For 10 crystals of three elements, the minimum direct gap and effective hole mass given here were calculated with rSCAN, using GPAW. Structural relaxation had been done earlier, with r2SCAN+D3(BJ). The column for mean atomic mass needs no calculation, since it follows from the chemical formula.

\begin{tabular}{lrrr}
\hline
crystal & mean atomic mass (u) & minimum direct gap (eV) & hole mass (mₑ) \\
\hline
BiClO (P4/nmm) & 87 & 3.4 & 1.0 \\
ScAlSe3 (P3m1) & 62 & 1.8 & 0.5 \\
Al2TeSe (R3m) & 65 & 1.8 & 0.4 \\
Al2TeSe (P-6m2) & 65 & 1.6 & 0.4 \\
Mo2Se3S (P3m1) & 77 & 1.2 & 0.9 \\
Ga2TeSe (P6\_3mc) & 87 & 0.9 & 0.3 \\
Ga2TeSe (R3m) & 87 & 0.9 & 0.3 \\
In2TeSe (P6\_3mc) & 109 & 0.5 & 0.2 \\
In2TeSe (R3m) & 109 & 0.5 & 0.2 \\
Ga2TeSe (P-6m2) & 87 & 0.5 & 0.2 \\
\hline
\end{tabular}

Crystals with a larger effective hole mass mostly also have a larger minimum direct gap. For Mo2Se3S (effective hole mass 0.9 mₑ, minimum direct gap 1.2 eV) and Al2TeSe (R3m) (effective hole mass 0.4 mₑ, minimum direct gap 1.8 eV), the tendency fails: the larger effective hole mass belongs to Mo2Se3S, yet its minimum direct gap is smaller.

Moving one element down its group gives the series Al2TeSe (R3m) 1.8 eV, Ga2TeSe (R3m) 0.9 eV, In2TeSe (R3m) 0.5 eV, and along it the minimum direct gap drops with each step. For the 7 crystals in the table that contain tellurium, the mean minimum direct gap comes to 1.0 eV. The remaining crystals have a mean of 2.1 eV.